# Calculated Young's modulus and mean nearest-neighbour distance of crystals of space group P-43m that contain selenium

For 8 crystals of space group P-43m that contain selenium, the table gives the Young's modulus and mean nearest-neighbour distance as calculated with LDA in VASP.

| crystal | Young's modulus (GPa) | mean nearest-neighbour distance (Å) |
|---|---|---|
| Mg4Te3Se | 35 | 2.65 |
| Cd4Te3Se | 41 | 2.69 |
| Cd4TeSe3 | 42 | 2.64 |
| Cd3HgSe4 | 43 | 2.61 |
| Zn3HgSe4 | 68 | 2.45 |
| Zn4Te3Se | 69 | 2.51 |
| Zn3BeSe4 | 89 | 2.30 |
| ZnBe3Se4 | 118 | 2.24 |

The mean nearest-neighbour distance ranges from 2.24 Å for ZnBe3Se4 to 2.69 Å for Cd4Te3Se. As a tendency, crystals whose mean nearest-neighbour distance is larger have a lower Young's modulus. The tendency does not hold for Cd4Te3Se and Mg4Te3Se: the mean nearest-neighbour distance of Cd4Te3Se is larger (2.69 Å against 2.65 Å), but its Young's modulus, 41 GPa, is higher than that of Mg4Te3Se, 35 GPa.